The table lists lattice parameter a and maximum zone-centre phonon frequency without LO shift for 10 crystals of space group Pmm2 that contain sulfur. All values were calculated with PET-OMat-S in UPET 0.3.1.

```json
[
  {"crystal": "NiPdS2", "a (Å)": 3.416, "max. phonon at Γ, no LO shift (cm⁻¹)": 407.91},
  {"crystal": "BePbSeS", "a (Å)": 3.774, "max. phonon at Γ, no LO shift (cm⁻¹)": 467.04},
  {"crystal": "Zn3HgSe2S2", "a (Å)": 4.018, "max. phonon at Γ, no LO shift (cm⁻¹)": 296.91},
  {"crystal": "Sn2SeS", "a (Å)": 4.175, "max. phonon at Γ, no LO shift (cm⁻¹)": 136.85},
  {"crystal": "LiScTeS", "a (Å)": 4.231, "max. phonon at Γ, no LO shift (cm⁻¹)": 389.89},
  {"crystal": "CdSnSeS", "a (Å)": 4.339, "max. phonon at Γ, no LO shift (cm⁻¹)": 207.90},
  {"crystal": "Sr2InPS6", "a (Å)": 4.514, "max. phonon at Γ, no LO shift (cm⁻¹)": 477.91},
  {"crystal": "BaCrTeS", "a (Å)": 4.532, "max. phonon at Γ, no LO shift (cm⁻¹)": 314.78},
  {"crystal": "BaNiTeS", "a (Å)": 4.573, "max. phonon at Γ, no LO shift (cm⁻¹)": 295.88},
  {"crystal": "Sr2NbInS6", "a (Å)": 4.582, "max. phonon at Γ, no LO shift (cm⁻¹)": 417.55}
]
```

Of all entries, Sr2InPS6 has the highest maximum zone-centre phonon frequency without LO shift (477.91 cm⁻¹) and Sn2SeS the lowest (136.85 cm⁻¹). The lattice parameter a and the maximum zone-centre phonon frequency without LO shift vary independently of each other in this set, as far as can be seen. The 4 crystals that contain selenium have a mean maximum zone-centre phonon frequency without LO shift of 277.18 cm⁻¹, the others a mean of 383.99 cm⁻¹.